# Computed distance to the site's neighbours and change in volume per atom for point defects in crystals that contain germanium

Using the chgnet package, the distance to the site's neighbours and change in volume per atom were calculated at the CHGNet 0.3.0 level for 11 point defects in crystals that contain germanium, and the values are summarised in the following table.

```
crystal     crystal structure                                                               defect  mean distance to neighbours (Å)  change in volume (%)
Ti3TaSi3Ge               Pmm2                    8.33% Zr, −1.2% biaxial strain in the (001) plane                            2.885                  0.97
SiGe7                    P3m1                                            P-doped, cell of 32 atoms                            2.452                 −0.08
Hf2CoCuGe2                R3m                                           Ru-doped, cell of 24 atoms                            2.618                  1.66
SiGeSn                   P3m1                                           Bi-doped, cell of 24 atoms                            2.746                  0.73
Cu3Ge                   P-6m2                                                              3.7% Fe                            2.646                  0.30
LaPd2Ge2                 Fmmm                      10% Al, +1.6% biaxial strain in the (110) plane                            2.513                  0.06
MgGeN2                   P3m1  O-doped, +1.6% biaxial strain in the (0001) plane, cell of 36 atoms                            1.853                 −0.14
Co4Si3Ge                   R3                                                             6.25% Pt                            2.659                  2.48
Si13Ge                    R3m                                            P-doped, cell of 42 atoms                            2.358                 −0.35
Si7Ge3                    R3m                                            B-doped, cell of 30 atoms                            2.121                 −3.00
Cs2GeCl6                Fm-3m                                           Zr-doped, cell of 36 atoms                            2.493                  1.15
```

The change in volume per atom and the distance to the site's neighbours broadly increase together across the table. This tendency is not without exceptions. Ru-doped Hf2CoCuGe2 has a larger change in volume per atom than Bi-doped SiGeSn (1.66 % against 0.73 %), yet its distance to the site's neighbours is smaller (2.618 Å against 2.746 Å). Values of the distance to the site's neighbours range from 1.853 Å for O-doped MgGeN2 to 2.885 Å for Ti3TaSi3Ge with 8.33% Zr.